### Table of bulk modulus, maximum zone-centre phonon frequency without LO shift and density for crystals of two elements

This entry recorded the bulk modulus, maximum zone-centre phonon frequency without LO shift and density of 8 crystals of two elements. All values were calculated at the LDA level with VASP.

```
crystal  structure  bulk modulus (GPa)  max. phonon at Γ, no LO shift (cm⁻¹)  density (g/cm³)
BaH2      fluorite               33.19                                   781             3.92
KF       rock salt               44.52                                   214             2.79
Mg2Ni       I4/mcm               72.05                                   301             3.69
MgAg2         Immm               98.55                                   238             8.01
ScP      rock salt              110.51                                   332             3.57
MgPd     CsCl type              117.35                                   257             7.24
RhSn2     fluorite              124.01                                   166             9.14
WSi2        I4/mmm              243.26                                   451            10.03
```

A higher bulk modulus mostly went together with a higher density. An exception was ScP: its bulk modulus of 110.51 GPa was higher than the 33.19 GPa of BaH2, yet its density, 3.57 g/cm³, was lower than that of BaH2, 3.92 g/cm³. The density ranged from 2.79 g/cm³ for KF to 10.03 g/cm³ for WSi2.